## Results for point defects in crystals that contain silicon: gap between filled and empty levels and maximum atomic spin moment

The gap between filled and empty levels and maximum atomic spin moment of 6 point defects in crystals that contain silicon were computed with PBEsol. CP2K 2026.2 was used for all runs, and the table shows the results. The structures used here were relaxed with r2SCAN before these calculations were made.

| crystal | crystal structure | defect | gap between filled and empty levels (eV) | max. spin moment of an atom (μB) |
|---|---|---|---|---|
| SiSn6O8 | F-43m | Ga-doped, cell of 30 atoms | 0.048 | 0.64 |
| SiO2 | P3_221 | 11.1% Sb | 0.682 | 0.49 |
| HfSiO4 | I4_1/amd | Fe-doped, cell of 48 atoms | 0.000 | 3.12 |
| Mg2SiO4 | Cmc2_1 | B-doped, cell of 42 atoms | 0.783 | 0.62 |
| SiGeO4 | Cm | 25% B | 0.272 | 0.45 |
| BaSi2 | Pnma | Mn-doped, cell of 24 atoms | 0.000 | 4.41 |

The maximum atomic spin moment and the gap between filled and empty levels tend to move in opposite directions. A larger maximum atomic spin moment usually comes with a smaller gap between filled and empty levels. B-doped Mg2SiO4 and SiGeO4 with 25% B break the tendency. With 0.62 μB, B-doped Mg2SiO4 has a larger maximum atomic spin moment than SiGeO4 with 25% B, which has 0.45 μB. Yet the gap between filled and empty levels of B-doped Mg2SiO4, 0.783 eV, is larger than that of SiGeO4 with 25% B, 0.272 eV.